# A table of calculated density and mean nearest-neighbour distance for crystals that contain tin

For 11 crystals that contain tin, the density and mean nearest-neighbour distance were computed at the SevenNet-l3i5+D3(BJ) level with SevenNet 0.13.0. The values are given in the table. Values of the mean atomic mass were taken from the formula of each crystal rather than from the calculations.

```
crystal	density (g/cm³)	mean nearest-neighbour distance (Å)	mean atomic mass (u)
Si3SnO8 (Immm)	5.135	1.806	28
MgSnO2 (I4mm)	4.330	2.062	44
BaSrZrSnO6 (F-43m)	6.110	2.246	53
MgCd2Sn3O6 (P4mm)	6.192	2.170	58
SnS2 (P6_3mc)	4.424	2.580	61
SiGeSnAs4 (P2)	5.088	2.446	74
SnSeS (Pm)	5.199	2.634	77
ZrSn3Se8 (P-3m1)	5.760	2.713	90
HfSn2Se5S (Cm)	6.219	2.652	94
SnPbBr6 (P312)	4.816	2.701	101
SnPbI4 (P2/m)	5.620	3.196	139
```

The mean nearest-neighbour distance ranged from 1.806 Å for Si3SnO8 to 3.196 Å for SnPbI4. In general, a higher mean atomic mass went together with a larger mean nearest-neighbour distance, although not in every case. The tendency did not hold for MgCd2Sn3O6 compared with BaSrZrSnO6: with a higher mean atomic mass (58 u against 53 u), MgCd2Sn3O6 had a smaller mean nearest-neighbour distance, 2.170 Å against 2.246 Å.

It should be kept in mind that such calculations did not determine whether each of these crystals can be made, as some are purely hypothetical.